## Calculated density of states near the Fermi level and Fermi velocity for crystals of space group R-3m

Below are 14 crystals of space group R-3m. We calculated their density of states near the Fermi level and Fermi velocity with WC, using FLEUR MaX-R8.1. Before these calculations, the structures were relaxed with a different method, PBE. The mean atomic mass is not a calculated result. It follows from the formula.

| crystal | mean atomic mass (u) | DOS within 0.2 eV of the Fermi level (states/eV per atom) | mean Fermi velocity (×10⁵ m/s) |
|---|---|---|---|
| ZnPbTe2 | 132 | 0.19 | 5.6 |
| ZnCdTe2 | 108 | 0.49 | 5.3 |
| MnNi | 57 | 1.75 | 2.6 |
| FeNi2Pt | 92 | 1.06 | 3.2 |
| Al3Ni | 35 | 0.32 | 6.6 |
| Sm | 150 | 7.74 | 0.6 |
| CuPt | 129 | 0.44 | 7.2 |
| CdSnTe2 | 122 | 0.27 | 5.8 |
| TiCo | 53 | 1.06 | 3.6 |
| MgFeO2 | 28 | 0.44 | 2.0 |
| HgPbTe2 | 166 | 0.36 | 6.4 |
| TiV | 49 | 1.74 | 3.3 |
| TaW | 182 | 0.94 | 5.6 |
| Al2PN | 25 | 0.21 | 8.2 |

Crystals with a higher density of states near the Fermi level tend to have a lower Fermi velocity. Compare CuPt (density of states near the Fermi level 0.44 states/eV per atom, Fermi velocity 7.2 ×10⁵ m/s) with ZnPbTe2 (density of states near the Fermi level 0.19 states/eV per atom, Fermi velocity 5.6 ×10⁵ m/s). CuPt has the higher density of states near the Fermi level, yet the higher Fermi velocity. Of all crystals in the table, Al2PN has the highest Fermi velocity (8.2 ×10⁵ m/s). Sm has the lowest Fermi velocity (0.6 ×10⁵ m/s).